The table lists band gap and mean nearest-neighbour distance for 10 single layers that contain bromine. All values were calculated with r2SCAN in GPAW.

```
crystal,band gap (eV),mean nearest-neighbour distance (Å)
In2BrCl,2.8,2.8730
CoBr2,1.5,2.5916
Bi2Br5Cl,3.4,2.8272
AgSbBr4,1.7,2.8213
Na2IBr,4.8,2.9260
Ag2IBr,2.1,2.7898
MgGeBr6,2.0,2.5202
Cu2IBr,2.0,2.5171
Cr2IBr3Cl2,2.0,2.4639
LaZrBr2,0.0,2.9313
```

There is no clear link between band gap and mean nearest-neighbour distance in these data. The band gap ranges from 0.0 eV for LaZrBr2 to 4.8 eV for Na2IBr.